Results for point defects in crystals that contain ruthenium: distance to the site's neighbours, density of states near the Fermi level and change in volume per atom

This table collects calculated distance to the site's neighbours, density of states near the Fermi level and change in volume per atom for 9 point defects in crystals that contain ruthenium. The calculations used HSE12s and were carried out in the unnamed code.

```
crystal   crystal structure                      defect  mean distance to neighbours (Å)  DOS within 0.4 eV of the Fermi level (states/eV per atom)  change in volume (%)
BaRuO3                 R-3m  In-doped, cell of 30 atoms                            2.142                                                        0.3                 3.294
RuSi              CsCl type  Cu-doped, cell of 32 atoms                            2.495                                                        0.2                 0.160
AlRu              CsCl type                      25% Sb                            2.610                                                        0.2                 5.164
NbAlRu2             Heusler  Ge-doped, cell of 32 atoms                            2.644                                                        0.2                -0.224
MnRu2Sb             Heusler  Co-doped, cell of 32 atoms                            2.667                                                        0.3                -0.412
Ru                      hcp  Au-doped, cell of 36 atoms                            2.705                                                        0.6                 0.787
VRu               CsCl type  Nb-doped, cell of 32 atoms                            2.771                                                        0.7                 2.083
Ti4AlRu5             P4/mmm                    12.5% Hf                            2.847                                                        0.2                 1.941
Mg3Sc2Ru             P4/mmm  Ca-doped, cell of 54 atoms                            3.273                                                        0.4                 1.545
```

Knowing the distance to the site's neighbours of a crystal here says little about its change in volume per atom. Across the table, AlRu with 25% Sb is at the top end of the change in volume per atom range with 5.164 %, and Co-doped MnRu2Sb is at the bottom end with -0.412 %. With distance to the site's neighbours values of 2.610 Å and 2.644 Å, AlRu with 25% Sb and Ge-doped NbAlRu2 are close in distance to the site's neighbours. Their change in volume per atom values, 5.164 % and -0.224 %, are not.